Here are the substitution energy and density of states near the Fermi level I got for 9 arsenic-doped crystals that contain silicon. All values were calculated in GPAW with PBEsol.

```
crystal,crystal structure,defect,substitution energy (eV),DOS within 0.4 eV of the Fermi level (states/eV per atom)
TaSi4C5,P3m1,"As-doped, cell of 40 atoms",2.48,0.20
Si7C,R3,"As-doped, cell of 32 atoms",0.38,0.21
PtSi,Pnma,"As-doped, cell of 32 atoms",1.23,0.26
Pt2SiGe,P2_1/m,"As-doped, cell of 32 atoms",1.19,0.28
TiTaSi4,F222,"As-doped, cell of 36 atoms",0.47,0.29
TiSi2,Cmcm,"As-doped, cell of 30 atoms",0.58,0.32
CoCuSi4,R-3m,"As-doped, +4.5% biaxial strain in the (0001) plane, cell of 24 atoms",0.47,0.34
Zr2Si,I4/mcm,"As-doped, cell of 24 atoms",-0.63,0.53
Ti3TaSi4,Pmmm,"As-doped, cell of 32 atoms",0.10,0.59
```

The density of states near the Fermi level and the substitution energy tended to move in opposite directions: where the density of states near the Fermi level was higher, the substitution energy was mostly lower. This did not hold for As-doped TiSi2 compared with As-doped Si7C. With a higher density of states near the Fermi level of 0.32 states/eV per atom against 0.21 states/eV per atom, As-doped TiSi2 still had a higher substitution energy, 0.58 eV against 0.38 eV. The substitution energy ranged from −0.63 eV for As-doped Zr2Si up to 2.48 eV for As-doped TaSi4C5. These were neutral defects, and the energies assumed atoms exchanged with the pure elements.